Calculated formation energy, mean nearest-neighbour distance and density of crystals of space group R-3m

This entry collects formation energy, mean nearest-neighbour distance and density of 6 crystals of space group R-3m. We calculated everything with BLYP, using SIESTA. The mean atomic mass comes straight from the formula. It is not an output of the calculations.

```json
[
  {"crystal": "CoAgO2", "formation energy (eV/atom)": -0.848, "mean nearest-neighbour distance (Å)": 2.143, "density (g/cm³)": 7.180, "mean atomic mass (u)": 49.7},
  {"crystal": "Sc4AlN5", "formation energy (eV/atom)": -2.017, "mean nearest-neighbour distance (Å)": 2.232, "density (g/cm³)": 4.083, "mean atomic mass (u)": 27.7},
  {"crystal": "Li4CdP2", "formation energy (eV/atom)": -0.670, "mean nearest-neighbour distance (Å)": 2.552, "density (g/cm³)": 2.363, "mean atomic mass (u)": 28.9},
  {"crystal": "CaZrP2", "formation energy (eV/atom)": -1.394, "mean nearest-neighbour distance (Å)": 2.767, "density (g/cm³)": 3.602, "mean atomic mass (u)": 48.3},
  {"crystal": "CaZrSb2", "formation energy (eV/atom)": -0.873, "mean nearest-neighbour distance (Å)": 3.060, "density (g/cm³)": 5.192, "mean atomic mass (u)": 93.7},
  {"crystal": "CaZrBi2", "formation energy (eV/atom)": -0.617, "mean nearest-neighbour distance (Å)": 3.134, "density (g/cm³)": 7.111, "mean atomic mass (u)": 137.3}
]
```

- In this set, CaZrBi2 has the largest mean nearest-neighbour distance: 3.134 Å. CoAgO2 lies at the other end, with 2.143 Å.
- The mean atomic mass and the mean nearest-neighbour distance tend to rise together in this table. A crystal with a higher mean atomic mass will most often have a larger mean nearest-neighbour distance. A few may break the pattern.
- The trend does not hold for every pair. Compare CoAgO2 with Li4CdP2. The mean atomic mass of CoAgO2 is 49.7 u, that of Li4CdP2 is 28.9 u. But the mean nearest-neighbour distance of CoAgO2 is smaller, at 2.143 Å against 2.552 Å.